Net spin moment per atom and volume per atom of crystals that contain indium

I calculated net spin moment per atom and volume per atom for 8 crystals that contain indium with PBE+U, using VASP. The results are collected in the table below. I derived the mean atomic mass from each formula. It is not a calculated result.

| crystal | net moment per atom (μB) | mean atomic mass (u) | volume per atom (Å³) |
|---|---|---|---|
| InFeCo2O5 (P6_3/mmc) | 0.000 | 40.95 | 12.4 |
| BaCrInO4 (P-6) | 0.143 | 52.59 | 13.5 |
| CaInNiO4 (P2_12_12_1) | 0.000 | 39.66 | 13.6 |
| InCoF5 (Cmcm) | 0.000 | 38.39 | 15.3 |
| BaMnInF7 (C2/c) | 0.500 | 44.01 | 15.3 |
| Ba2MnInO5 (Ima2) | 0.450 | 58.27 | 16.1 |
| EuAlInO4 (C2) | 1.000 | 51.11 | 16.6 |
| Gd4In5Co2 (P2/m) | 2.519 | 120.09 | 24.4 |

On the whole, a larger volume per atom goes with a larger net spin moment per atom in this table. An exception is InCoF5: its volume per atom (15.3 Å³) is larger than that of BaCrInO4 (13.5 Å³), yet its net spin moment per atom (0.000 μB) is smaller than that of BaCrInO4 (0.143 μB).